The following table gives the maximum zone-centre phonon frequency without LO shift and elastic constant C11 of 10 crystals that contain zinc. Every value in it was calculated with HSE06 in the unnamed plane-wave code.

```
crystal	structure	max. phonon at Γ, no LO shift (cm⁻¹)	C11 (GPa)
NaZn2AlTe4	I-42m	315.6	53
Y3Mg2Zn	P-3m1	236.2	103
Zn2Si	antifluorite	231.0	109
Y3Zn2Pd	P4/mmm	170.5	113
HfZn3Ga3	R-3m	230.6	177
LaZnSi	P6_3/mmc	327.1	180
ZnO	wurtzite	549.0	212
Sc3ZnO	Pm-3m	495.2	217
Zn2Ni6C	Fm-3m	663.5	270
ZnWN2	P6_3/mmc	771.8	606
```

If we sort the table by elastic constant C11, NaZn2AlTe4 comes at one end with 53 GPa and ZnWN2 at the other with 606 GPa. On the whole, crystals with a higher elastic constant C11 also have a higher maximum zone-centre phonon frequency without LO shift, though the rule is not strict. Not every pair fits. For Y3Zn2Pd and NaZn2AlTe4 the elastic constant C11 is 113 GPa and 53 GPa, the maximum zone-centre phonon frequency without LO shift 170.5 cm⁻¹ and 315.6 cm⁻¹, so Y3Zn2Pd has the lower maximum zone-centre phonon frequency without LO shift in spite of its higher elastic constant C11. Here is another case that does not fit. Compared with Y3Mg2Zn, HfZn3Ga3 has the higher elastic constant C11, 177 GPa against 103 GPa, and still its maximum zone-centre phonon frequency without LO shift is lower: 230.6 cm⁻¹ as opposed to 236.2 cm⁻¹.